Computed values of the bulk modulus and elastic constant C13 are given for 13 crystals that contain oxygen. We used SevenNet-0 within SevenNet 0.13.0.

| crystal | structure | bulk modulus (GPa) | C13 (GPa) |
|---|---|---|---|
| Li2NbAsO6 | R3 | 71.96 | 14.8 |
| Li3AgO3 | P4_2/mnm | 65.90 | 46.2 |
| BaAlGaH2O3 | P-62c | 76.96 | 47.2 |
| PbSb2O6 | P-31m | 87.26 | 50.4 |
| Al2SnPbO6 | R3 | 140.06 | 63.6 |
| HgSnCO | R3m | 109.14 | 69.0 |
| Tl2AgAuO4 | P-6m2 | 88.39 | 76.9 |
| Mg2Cu3O5 | R3m | 114.86 | 83.6 |
| CuPtO2 | R-3m | 152.93 | 87.0 |
| La2ScAlO6 | R-3 | 158.28 | 93.0 |
| Y2ScBiO6 | R3 | 134.75 | 99.0 |
| ScZn2Al3O8 | R-3m | 172.49 | 102.5 |
| LaYCr2O6 | P4/mmm | 188.95 | 119.4 |

In most cases, the crystals with a higher bulk modulus also have a higher elastic constant C13. Al2SnPbO6 and Tl2AgAuO4 run against this trend. Al2SnPbO6 has the higher bulk modulus (140.06 GPa against 88.39 GPa). Yet its elastic constant C13 is lower (63.6 GPa against 76.9 GPa). The trend likewise fails for CuPtO2 and Y2ScBiO6. With 152.93 GPa against 134.75 GPa, CuPtO2 has the higher bulk modulus. The elastic constant C13 of CuPtO2 (87.0 GPa) is still lower than that of Y2ScBiO6 (99.0 GPa). At 188.95 GPa, LaYCr2O6 shows the highest bulk modulus of the set. Li3AgO3 shows the lowest, with 65.90 GPa. The mean bulk modulus is 155.17 GPa over the 3 crystals that contain scandium. It is 109.64 GPa over the remaining crystals.